Calculated substitution energy and change in volume per atom for point defects in crystals that contain gallium

Each row is one of 14 point defects in crystals that contain gallium. The columns give substitution energy and change in volume per atom. Every value was calculated with PET-MAD-S 1.6, using UPET.

```
crystal      crystal structure                      defect  substitution energy (eV)  change in volume (%)
Ga3BiAs2                    Cm  Al-doped, cell of 24 atoms                    -0.113                 0.005
AlGa2In2Sb5                 Cm  Hg-doped, cell of 30 atoms                     0.772                -0.367
Zr2Ga                   I4/mcm  Zn-doped, cell of 24 atoms                     0.937                -0.281
GaSb               zinc blende  Sn-doped, cell of 32 atoms                     0.739                 0.004
AlGa4Sb5                   R3m  Ge-doped, cell of 30 atoms                     0.521                -1.568
Ga3AlAs4                  Pmm2  Si-doped, cell of 32 atoms                     0.788                -0.312
GaMo3                    Pm-3n  Al-doped, cell of 32 atoms                    -0.326                 0.050
AlGaIn2As4                P3m1  Zn-doped, cell of 32 atoms                     0.853                -0.411
AlGa5As2P4                P3m1  Zn-doped, cell of 36 atoms                     0.274                -0.104
AlGa3SbAsP2               Aem2  Si-doped, cell of 32 atoms                     1.532                -0.524
GaInPt            half-Heusler  Sn-doped, cell of 24 atoms                     0.100                 1.356
AlGa3PN3                  P3m1  Cd-doped, cell of 32 atoms                     1.627                 2.232
Al2GaSb3                  Imm2  Sn-doped, cell of 30 atoms                     1.030                 0.170
Ga4In2Sb3P3               Pmm2  Si-doped, cell of 24 atoms                     0.865                -0.246
```

In this set, the substitution energy does not follow the change in volume per atom in any clear way. At the top of the change in volume per atom range is Cd-doped AlGa3PN3, with 2.232 %. At the bottom is Ge-doped AlGa4Sb5, with -1.568 %.

Defects are treated as neutral. The reference for exchanged atoms is the pure elements.